**Films that contain oxygen and their calculated electron affinity and band gap**

The electron affinity and band gap of 17 films that contain oxygen are listed in the table below. All values were calculated at the LDA level with GPAW. The structures used here were obtained from a preceding relaxation with PBE.

```
crystal         crystal structure                    film  electron affinity (eV)  band gap (eV)
BeO(100)                 P4_2/mnm                   7.0 Å                   0.389          6.584
Al2O3(0001)                  R-3c                   6.6 Å                   2.300          4.890
MgGeO3(0001)                  R-3                  13.9 Å                   2.717          3.480
Li2AlGaO4(010)               C2/m                   7.2 Å                   3.657          2.487
Bi2SeO2(101)               I4/mmm                  11.2 Å                   3.671          1.193
MgTi2O5(001)                 Cmcm                   5.1 Å                   3.793          2.571
ZnBeO2(11-20)                P3m1                   5.9 Å                   4.018          2.497
Si2P2O(010)                Cmc2_1                   9.5 Å                   4.189          1.033
HfO2(010)                  Pca2_1                   5.0 Å                   4.309          3.313
Ga2O3(0001)                  R-3c                   4.5 Å                   4.353          2.215
ZrO2(010)                       –  10 Å, O at the surface                   4.395          3.043
Pb2O3(010)                 P2_1/c                   5.8 Å                   4.662          1.203
HfSiO4(110)                 F-43m                  11.7 Å                   5.017          0.820
Ta2O5(010)                   Pmmn                  19.7 Å                   5.052          0.906
ZnO(10-10)               wurtzite                  11.4 Å                   5.375          0.867
TiO2(010)                    Pbca                   9.3 Å                   5.780          2.440
VAlO4(100)                  I-4m2                   5.5 Å                   6.955          0.734
```

- On the whole, crystals with a larger band gap are found to have a smaller electron affinity.
- Contrary to this tendency, ZrO2(010) has a larger band gap than Bi2SeO2(101) (3.043 eV against 1.193 eV), while its electron affinity is larger (4.395 eV against 3.671 eV).
- Among the crystals considered, BeO(100) has the largest band gap, at 6.584 eV, while the smallest band gap, 0.734 eV, is obtained for VAlO4(100).